## Table: distance to the site's neighbours, change in volume per atom and density of states near the Fermi level for point defects in crystals that contain zirconium

This page gives calculated distance to the site's neighbours, change in volume per atom and density of states near the Fermi level for 17 point defects in crystals that contain zirconium. The calculations were done in VASP 6.6.1 at the LDA level.

| crystal | crystal structure | defect | mean distance to neighbours (Å) | change in volume (%) | DOS within 0.4 eV of the Fermi level (states/eV per atom) |
|---|---|---|---|---|---|
| ZrNbCN | R3m | 14.3% S | 2.4427 | 3.36 | 0.331 |
| ZrHf3N4 | Imm2 | 6.67% Bi | 2.4306 | 2.02 | 0.244 |
| ZrTiN2 | R-3m | B-doped, cell of 32 atoms | 2.2130 | 1.13 | 0.337 |
| ZrPtSi2 | Pmn2_1 | 6.25% As | 2.7194 | 0.85 | 0.359 |
| ZrHf2TiSi8 | Pm | As-doped, cell of 24 atoms | 2.6799 | 0.60 | 0.303 |
| LiZrSiP | P4/nmm | Zn-doped, cell of 32 atoms | 2.4807 | −0.06 | 0.215 |
| Zr2Hf5N7 | Immm | 14.3% O | 2.2738 | −0.12 | 0.311 |
| ZrTi3Si4 | Pm | Hf-doped, cell of 32 atoms | 2.6707 | −0.29 | 0.381 |
| Zr6NiTe2 | P-62m | 8.33% Hf | 2.5391 | −0.32 | 0.715 |
| Sc2ZrAs2Se2 | Pmmm | P-doped, cell of 28 atoms | 2.5869 | −0.38 | 0.370 |
| ZrTiPb2 | Pmma | 25% W | 3.1367 | −0.59 | 0.703 |
| ZrCo2 | cubic Laves | Nb-doped, cell of 24 atoms | 2.7920 | −0.79 | 1.216 |
| Zr5Hf3N8 | P-6m2 | 16.7% Ti | 2.1820 | −1.03 | 0.258 |
| Mg3Zr3Tl2 | Amm2 | 16.7% Nb | 3.0827 | −1.67 | 0.669 |
| ZrHfAl | Ima2 | 12.5% W | 3.1554 | −2.00 | 0.900 |
| ZrHfTiN3 | P3m1 | V-doped, cell of 24 atoms | 2.1623 | −2.02 | 0.381 |
| Zr | P6/mmm | 11.1% Ti | 3.0425 | −2.69 | 1.087 |

On the whole, the density of states near the Fermi level and the change in volume per atom move in opposite directions: a higher density of states near the Fermi level tends to come with a smaller change in volume per atom. The trend breaks for ZrNbCN with 14.3% S and Zn-doped LiZrSiP. ZrNbCN with 14.3% S has a density of states near the Fermi level of 0.331 states/eV per atom and Zn-doped LiZrSiP one of 0.215 states/eV per atom, yet the change in volume per atom is 3.36 % for ZrNbCN with 14.3% S and −0.06 % for Zn-doped LiZrSiP, so larger for ZrNbCN with 14.3% S. The mean density of states near the Fermi level is 0.310 states/eV per atom for the 6 crystals that contain nitrogen and 0.629 states/eV per atom for all other crystals in the table.